Below are volume per atom and density of 15 crystals that contain nitrogen. None of the values is measured. They were computed in SIESTA with PBE. The mean atomic mass is not a calculated result. It follows from the formula.

| crystal | structure | volume per atom (Å³) | mean atomic mass (u) | density (g/cm³) |
|---|---|---|---|---|
| CrN | I4/mmm | 8.9 | 33.0 | 6.2 |
| La2AsN | P4/mmm | 24.9 | 91.7 | 6.1 |
| Al8C3N4 | R-3m | 11.3 | 20.5 | 3.0 |
| Ti5NbN6 | P-3m1 | 9.9 | 34.7 | 5.8 |
| YSc2In2N5 | Imm2 | 12.9 | 47.8 | 6.2 |
| ZrNb5N6 | R32 | 11.0 | 53.3 | 8.0 |
| TiHgSbN | P3m1 | 24.2 | 96.1 | 6.6 |
| V2N | P-31m | 10.5 | 38.6 | 6.1 |
| In5BN6 | P3m1 | 14.8 | 55.7 | 6.3 |
| ScGa2InN4 | Pm | 13.6 | 44.4 | 5.4 |
| ZnHg2N2 | I4/mmm | 15.9 | 98.9 | 10.3 |
| Sc2ZrHf5N2 | Amm2 | 18.7 | 110.2 | 9.8 |
| Al3P2N | P3m1 | 17.4 | 26.2 | 2.5 |
| Ta2NbN3 | P6_3/mmc | 11.0 | 82.8 | 12.5 |
| YGa4N5 | R-3m | 10.9 | 43.8 | 6.7 |

For density, Ta2NbN3 leads with 12.5 g/cm³. Al3P2N comes last with 2.5 g/cm³. Sorting by density roughly sorts by mean atomic mass too. The crystals with a higher density mostly show a higher mean atomic mass. Not every pair fits. For YGa4N5, the density is 6.7 g/cm³, higher than the 6.1 g/cm³ of La2AsN. Its mean atomic mass of 43.8 u is lower than the 91.7 u of La2AsN. La2AsN is the less dense crystal. Its mean atomic mass is higher than that of YGa4N5. The cause is volume. La2AsN has 24.9 Å³ per atom, YGa4N5 only 10.9 Å³. Density follows from mean atomic mass over volume per atom. TiHgSbN and YGa4N5 have nearly the same density: 6.6 g/cm³ and 6.7 g/cm³. Their mean atomic masses differ clearly: 96.1 u and 43.8 u. Split the table by whether the crystals contain niobium. The 3 that do average 8.8 g/cm³ in density. The rest average 6.3 g/cm³.